Set: 7 crystals of three elements. Quantities: density, minimum direct gap and mean nearest-neighbour distance. Source: AM05 calculations in SIESTA. The column of mean atomic mass needs no calculation. The formula fixes it.

| crystal | density (g/cm³) | minimum direct gap (eV) | mean nearest-neighbour distance (Å) | mean atomic mass (u) |
|---|---|---|---|---|
| GeSnO4 (P-42_1m) | 6.4 | 0.34 | 1.946 | 43 |
| GeSnO4 (P-4m2) | 6.5 | 0.49 | 1.958 | 43 |
| TiSnO3 (cubic perovskite) | 5.9 | 1.07 | 2.119 | 43 |
| ScTlSe2 (R-3m) | 6.6 | 1.09 | 2.854 | 102 |
| Li3SbS4 (I-43m) | 2.8 | 1.48 | 2.537 | 34 |
| KYS2 (R-3m) | 3.1 | 2.92 | 2.856 | 48 |
| KNa2Cl3 (Immm) | 2.0 | 5.00 | 2.869 | 32 |

A larger mean nearest-neighbour distance usually goes with a larger minimum direct gap in this table. Not all pairs follow the trend. ScTlSe2 has a larger mean nearest-neighbour distance than Li3SbS4 (2.854 Å vs. 2.537 Å). Its minimum direct gap is smaller, though: 1.09 eV vs. 1.48 eV. Mean minimum direct gap: 0.63 eV for the 3 crystals that contain oxygen, 2.62 eV for the others.